Densities of states near the Fermi level in a set of crystals that contain antimony

The densities of states near the Fermi level shown here for 7 crystals that contain antimony were obtained by calculation, with PBEsol as the method and Quantum ESPRESSO as the program. The mean atomic mass comes straight from the formula and is not an outcome of the calculations.

```
crystal      structure  mean atomic mass (u)  DOS within 0.2 eV of the Fermi level (states/eV per atom)
ReSb4              P-1                134.65                                                       0.37
Hg2GeSnSb3P         P1                123.60                                                       0.06
LiSnSb          Cmc2_1                 82.47                                                       0.30
Ni3Cu3Sb2        P-4m2                 76.28                                                       0.52
Sb2S3             Immm                 67.94                                                       0.58
Al2GaBSb3N        Amm2                 64.22                                                       0.21
GaBSbN3             Cm                 40.72                                                       0.19
```

Of all the crystals listed, Sb2S3 has the highest density of states near the Fermi level (0.58 states/eV per atom) and Hg2GeSnSb3P the lowest (0.06 states/eV per atom). We see no systematic link between the mean atomic mass and the density of states near the Fermi level among these crystals.